To get a feel for how such data can be read, we start from a table of 15 crystals of space group P-6m2. Their mean nearest-neighbour distance, formation energy and density were calculated with PBE in VASP 6.6.1. The values of mean atomic mass are not outcomes of the calculations but follow from the formula of each crystal.

| crystal | mean nearest-neighbour distance (Å) | formation energy (eV/atom) | density (g/cm³) | mean atomic mass (u) |
|---|---|---|---|---|
| Y2GaInO6 | 2.084 | -2.6456 | 5.576 | 46 |
| BaSrHf2S6 | 2.716 | -1.7291 | 5.127 | 77 |
| In2CdSiO6 | 1.959 | -1.4982 | 5.805 | 47 |
| Nb4VC2N3 | 2.199 | -0.7790 | 7.549 | 49 |
| Ti4AlInC2 | 2.329 | -0.7259 | 5.079 | 45 |
| TaMo4CN4 | 2.192 | -0.4850 | 10.114 | 63 |
| Al4SbPS3 | 2.456 | -0.3284 | 3.120 | 40 |
| V4ZnPbC2 | 2.246 | -0.2631 | 7.814 | 63 |
| TaW5N6 | 2.202 | -0.2512 | 15.651 | 99 |
| Al6CoAu | 2.481 | -0.1498 | 5.432 | 52 |
| InAu4Ge | 2.809 | 0.0048 | 14.019 | 163 |
| InCuSn2 | 2.786 | 0.0549 | 7.037 | 104 |
| In2Cu2AgAu | 2.713 | 0.0712 | 10.128 | 110 |
| Al4AsPTe3 | 2.626 | 0.0998 | 4.114 | 66 |
| NbWSb2 | 2.769 | 0.2644 | 10.445 | 130 |

The mean atomic mass and the formation energy generally go up together here: where the mean atomic mass is higher, the formation energy is usually higher too. We should not expect the rule to hold for every pair. For BaSrHf2S6 and Al4SbPS3, the mean atomic mass values are 77 u and 40 u, so BaSrHf2S6 has the higher one, but the formation energy values are -1.7291 eV/atom and -0.3284 eV/atom, and the formation energy of BaSrHf2S6 is lower. The tendency also fails for InAu4Ge compared with Al4AsPTe3. Here InAu4Ge is the crystal with the higher mean atomic mass (163 u versus 66 u), and still its formation energy is lower, since it comes to 0.0048 eV/atom, whereas Al4AsPTe3 has 0.0998 eV/atom.